### Films with (100) faces and their work function and mean nearest-neighbour distance

Here are 16 films with (100) faces, and for each one we've got the work function and mean nearest-neighbour distance, computed with PBE using VASP.

```
crystal         crystal structure                    film  work function (eV)  mean nearest-neighbour distance (Å)
NbSiAs(100)                P4/nmm                   7.0 Å                 4.4                                 2.58
TaAs(100)                  I4_1md                   5.2 Å                 4.6                                 2.58
NiPdPt2(100)                    –  9 Å, Ni at the surface                 5.4                                 2.67
MnCo2B3(100)                    –  8 Å, Mn at the surface                 3.5                                 1.93
WMo6(100)                    C2/m                   9.0 Å                 4.0                                 2.58
TiW2(100)                    Fmmm                   7.9 Å                 4.0                                 2.61
ScAg2(100)                 I4/mmm                   8.9 Å                 3.7                                 2.89
VWN2(100)                    Imm2                   4.2 Å                 4.1                                 2.02
CoAuAs2S2(100)               P2_1                  11.8 Å                 4.9                                 2.34
W3P2C(100)                      –   9 Å, C at the surface                 5.0                                 2.31
FeNi(100)                    C2/m                  12.3 Å                 4.9                                 2.46
ScCuP2(100)                P4/nmm                   5.4 Å                 4.6                                 2.44
Pd3Pt2(100)                  C2/m                   4.0 Å                 5.1                                 2.69
Au5Pt(100)                   C2/m                  21.2 Å                 5.2                                 2.88
AlCoAg(100)                  I4mm                   7.3 Å                 4.0                                 2.47
GaIn2Te3(100)                Immm                   4.3 Å                 4.7                                 2.88
```

Sorting by work function doesn't put mean nearest-neighbour distance in any recognisable order here. ScAg2(100) has the largest mean nearest-neighbour distance here, 2.89 Å. At the other end is MnCo2B3(100), with 1.93 Å.